The values in this table are calculated formation energy and mean nearest-neighbour distance for 9 crystals of space group C2/m, obtained with PET-OMat-S as implemented in UPET. The mean atomic mass is taken from the formula rather than from the calculations.

| crystal | mean atomic mass (u) | formation energy (eV/atom) | mean nearest-neighbour distance (Å) |
|---|---|---|---|
| Sc2Al2InN5 | 33 | −1.132 | 2.1346 |
| PdTeSe | 104 | −0.325 | 2.6036 |
| Au4Pd | 179 | −0.077 | 2.8645 |
| In2AgAu3 | 155 | −0.098 | 2.8310 |
| LiPS3 | 27 | −0.588 | 2.1395 |
| FeGe | 64 | −0.100 | 2.4359 |
| CoMo2S4 | 54 | −0.621 | 2.3466 |
| Y2Sc3AlN6 | 35 | −1.662 | 2.2226 |
| HfTi2 | 91 | 0.031 | 2.9230 |

The mean nearest-neighbour distance is largest for HfTi2 (2.9230 Å) and smallest for Sc2Al2InN5 (2.1346 Å). A higher formation energy is, as a rule, accompanied by a larger mean nearest-neighbour distance. The tendency does not hold for Sc2Al2InN5 and Y2Sc3AlN6. Although the formation energy of Sc2Al2InN5, −1.132 eV/atom, is higher than that of Y2Sc3AlN6, −1.662 eV/atom, its mean nearest-neighbour distance of 2.1346 Å is smaller than the 2.2226 Å of Y2Sc3AlN6.